### Table of electron affinity and band gap for sheets that contain sulfur

Using VASP at the rev-vdW-DF2 level, the electron affinity and band gap were obtained for 6 sheets that contain sulfur. They are listed below. All structures were first relaxed using r2SCAN+D3(BJ).

```
crystal           form  electron affinity (eV)  band gap (eV)
In2SeS        2 layers                     4.8          1.148
GeSn3S8       2 layers                     5.6          1.135
ZrHfS4        3 layers                     5.5          1.100
HfPtS4    single layer                     5.4          0.873
HfSn3S8       2 layers                     6.0          0.779
ZrHfTiS6      2 layers                     5.7          0.675
```

The extremes of electron affinity are HfSn3S8 with 6.0 eV and In2SeS with 4.8 eV. On the whole, the band gap is smaller where the electron affinity is larger. Compare GeSn3S8 with HfPtS4: the electron affinity is 5.6 eV and 5.4 eV respectively, so GeSn3S8 has the larger electron affinity, yet its band gap is larger (1.135 eV against 0.873 eV).